**Calculated product of resistivity and mean free path, basal-plane Drude plasma energy, density and mean nearest-neighbour distance of crystals that contain nickel**

The table lists 8 crystals that contain nickel with their product of resistivity and mean free path, basal-plane Drude plasma energy, density and mean nearest-neighbour distance. All values were calculated with PBE in VASP. The densities here are probably slightly too low. PBE usually gives volumes slightly larger than measured.

```
crystal,structure,resistivity × mean free path (×10⁻¹⁶ Ω m²),basal-plane Drude plasma energy (eV),density (g/cm³),mean nearest-neighbour distance (Å)
Al2NiCu,P-6m2,10.378,5.45,5.55,2.505
Ga3Ni2,P-3m1,13.189,5.74,7.66,2.454
NbNi3,I4/mmm,13.649,4.43,9.02,2.571
NiCu,R-3m,6.537,5.88,8.96,2.515
CoNiB2,P4/mmm,7.528,6.51,7.37,2.150
TiAl2Ni,P3m1,38.692,1.52,4.52,2.599
Al3NiAg,P3m1,15.749,5.73,5.20,2.488
Co2NiRu,P4/mmm,6.037,5.49,9.87,2.543
```

Co2NiRu has the highest density, with 9.87 g/cm³. TiAl2Ni has the lowest, with 4.52 g/cm³. In most cases, the crystal with the higher density has the smaller product of resistivity and mean free path. Some pairs break this pattern.

NbNi3 and CoNiB2 form an exception. The density of NbNi3 is 9.02 g/cm³, against 7.37 g/cm³ for CoNiB2. The product of resistivity and mean free path of NbNi3 is 13.649 ×10⁻¹⁶ Ω m², which is larger than the 7.528 ×10⁻¹⁶ Ω m² of CoNiB2. Split the table by whether the crystals contain aluminium. The 3 that do have a mean density of 5.09 g/cm³. The others average 8.58 g/cm³.